We calculated formation energy and volume per atom for 14 crystals that contain arsenic. The method was MACE-MPA-0+D3(BJ), and the program was MACE.

| crystal | structure | formation energy (eV/atom) | volume per atom (Å³) |
|---|---|---|---|
| AlB7As8 | Fmm2 | 0.51 | 19.21 |
| Ga2In2Sb3As | Pm | -0.09 | 30.22 |
| AlGaIn2Sb3As | Pmm2 | -0.11 | 29.92 |
| Ga3Sb2As | Cmc2_1 | -0.16 | 26.66 |
| BiAsTe2Se | R3m | -0.17 | 28.84 |
| Al2In2As3P | Pmm2 | -0.31 | 24.75 |
| Al6Sb2As3P | Cm | -0.32 | 23.93 |
| Al6SbAs3P2 | Cm | -0.41 | 22.61 |
| Mg3As2 | Pn-3m | -0.45 | 23.41 |
| Al5InAs2P4 | P1 | -0.46 | 21.79 |
| Al3As2P | P3m1 | -0.47 | 21.82 |
| Al4AsP3 | P-43m | -0.54 | 20.73 |
| TaAs | I4_1md | -0.56 | 16.97 |
| AgAsH4O4 | P2/m | -0.88 | 10.20 |

Where the formation energy is higher, the volume per atom is usually larger too. AlB7As8 and Al6Sb2As3P go against the tendency. The formation energy is higher for AlB7As8, at 0.51 eV/atom against -0.32 eV/atom. Its volume per atom is still smaller, at 19.21 Å³ against 23.93 Å³.